The table lists 10 crystals that contain fluorine with their elastic constant C12 and density, calculated with PBE in CP2K 2026.2.

| crystal | structure | C12 (GPa) | density (g/cm³) |
|---|---|---|---|
| Ca2NF | P-3m1 | 45 | 2.913 |
| NaScF4 | R-3m | 61 | 3.130 |
| KSnF3 | cubic perovskite | 20 | 3.331 |
| NbTeF2 | P4/mmm | 19 | 4.637 |
| ZnF2 | rutile | 76 | 4.658 |
| CsCdF3 | cubic perovskite | 33 | 5.243 |
| CsInPb2F6 | R3 | 24 | 5.592 |
| PdF2 | rutile | 79 | 5.600 |
| SrPbF4 | R-3m | 46 | 5.817 |
| CsHgF3 | cubic perovskite | 32 | 6.282 |

The elastic constant C12 ranges from 19 GPa for NbTeF2 to 79 GPa for PdF2. The elastic constant C12 does not follow the density in any clear way here. Mean elastic constant C12: 30 GPa for the 3 crystals that contain caesium, 49 GPa for all others.